### Band gaps of crystals that contain nitrogen, calculated values

For 13 crystals that contain nitrogen, we calculated the band gaps with LDA, using FLEUR. The results are given below. Structural relaxation had been carried out with rev-vdW-DF2 before the present calculations. The mean atomic mass is not a calculated result but follows directly from the chemical formula.

```
crystal	structure	mean atomic mass (u)	band gap (eV)
BN	P-6m2	12.4	4.15
As4IN	P3m1	73.4	0.00
Ge2NCl	Pmn2_1	48.7	0.78
ScBN2	R3m	20.9	2.44
AlB2N3	Cm	15.1	2.97
B2SbN	P-6m2	39.3	0.00
NiBN2	P-6m2	24.4	0.00
B2AsN	P-6m2	27.6	0.39
AlBSbN	P3m1	43.4	0.00
AlB2N3	P6_3/mcm	15.1	2.85
B2SbN3	P6_3/mcm	30.9	0.25
RuBPN	P-6m2	39.2	0.00
FeBPN	P-6m2	27.9	0.00
```

Where the mean atomic mass is higher, the band gap is usually smaller. Ge2NCl departs from this trend. Its mean atomic mass is higher than that of NiBN2 (48.7 u against 24.4 u), yet its band gap is larger (0.78 eV against 0.00 eV).